Lattice parameter a, formation energy and band gap of crystals with the half-Heusler structure that contain oxygen

The table below lists the lattice parameter a, formation energy and band gap of 8 crystals with the half-Heusler structure that contain oxygen, all calculated with PBEsol in the unnamed plane-wave code.

```
crystal,a (Å),formation energy (eV/atom),band gap (eV)
PaSO,5.96,-2.149,0.00
TiSeO,5.66,-1.109,0.00
CeTeO,6.63,-1.156,0.76
ZrSeO,5.92,-1.492,0.88
HfSeO,5.90,-1.450,0.91
CeSeO,6.23,-1.828,1.01
CeSO,6.02,-2.180,1.19
LaOF,5.69,-3.837,4.88
```

- Moving to entries with a higher formation energy, one usually finds that the band gap is smaller.
- This does not hold for HfSeO compared with PaSO. With a higher formation energy, −1.450 eV/atom versus −2.149 eV/atom, HfSeO nonetheless has a larger band gap, 0.91 eV versus 0.00 eV.
- The 4 crystals that contain selenium have a mean formation energy of −1.470 eV/atom, compared with −2.331 eV/atom for the rest.
- Along the series TiSeO −1.109 eV/atom, ZrSeO −1.492 eV/atom, HfSeO −1.450 eV/atom, where one element moves down its group, the formation energy does not change in one direction throughout.

With PBEsol, calculated band gaps are usually smaller than the measured values.